# Silicon-doped crystals compared by substitution energy and distance to the site's neighbours

Tabulated are calculated substitution energy and distance to the site's neighbours (LDA, VASP) for 21 silicon-doped crystals.

```
crystal     crystal structure                                                                 defect  substitution energy (eV)  mean distance to neighbours (Å)
Ta3AlC2              P6_3/mmc                                             Si-doped, cell of 48 atoms                      0.23                             2.92
Mg2SnPCl3              P4/mmm                                             Si-doped, cell of 28 atoms                      0.91                             2.68
Hf2Ru2AsP                 P-6                                             Si-doped, cell of 36 atoms                     -0.22                             2.62
TiNbAl2Ru4             P4/mmm                                             Si-doped, cell of 32 atoms                     -0.57                             2.57
In6As5P                  C222                                             Si-doped, cell of 24 atoms                      1.39                             2.54
InIrBi           half-Heusler                                             Si-doped, cell of 24 atoms                     -0.18                             2.53
GaInSbAs                 P3m1                                             Si-doped, cell of 36 atoms                      0.46                             2.49
AlGaIn4As6               P3m1                                             Si-doped, cell of 36 atoms                      0.77                             2.39
Al2PN                    P3m1                                             Si-doped, cell of 36 atoms                      3.77                             2.39
AlInSbN                   R3m                                             Si-doped, cell of 28 atoms                      0.67                             2.36
GaInN2                   P3m1  Si-doped, +0.75% biaxial strain in the (0001) plane, cell of 36 atoms                      5.07                             2.34
Ga3AsPN                  P3m1                                             Si-doped, cell of 24 atoms                      1.57                             2.31
GaAlN2                  P-4m2                                             Si-doped, cell of 32 atoms                      7.28                             2.25
Al2CdS4                   I-4                                             Si-doped, cell of 35 atoms                      3.04                             2.14
YSc2AlN4                 P2/m                                             Si-doped, cell of 32 atoms                      1.90                             2.08
YScAl2N4                 P2/m                                             Si-doped, cell of 32 atoms                      1.89                             2.05
B2PN                      R3m                                             Si-doped, cell of 28 atoms                      1.79                             1.91
ScAl2GaO6                  R3                                             Si-doped, cell of 40 atoms                      1.00                             1.84
GaIn3O6                    R3                                             Si-doped, cell of 40 atoms                     -1.33                             1.84
V3Bi3N8                    Pm                                             Si-doped, cell of 28 atoms                     -1.92                             1.69
AlN                         –                                      Si-doped, sheet, cell of 32 atoms                      1.43                             1.68
```

Si-doped Ta3AlC2 has the largest distance to the site's neighbours (2.92 Å), Si-doped AlN the smallest (1.68 Å). Here the substitution energy does not follow the distance to the site's neighbours in any evident way.

For Si-doped AlInSbN and Si-doped GaInN2, the distances to the site's neighbours are close (2.36 Å, 2.34 Å), the substitution energies distinctly apart (0.67 eV, 5.07 eV). The 3 crystals that contain scandium have a mean distance to the site's neighbours of 1.99 Å, against 2.31 Å for the rest.

All defects are neutral. Their energies are for atom exchange with the pure elements.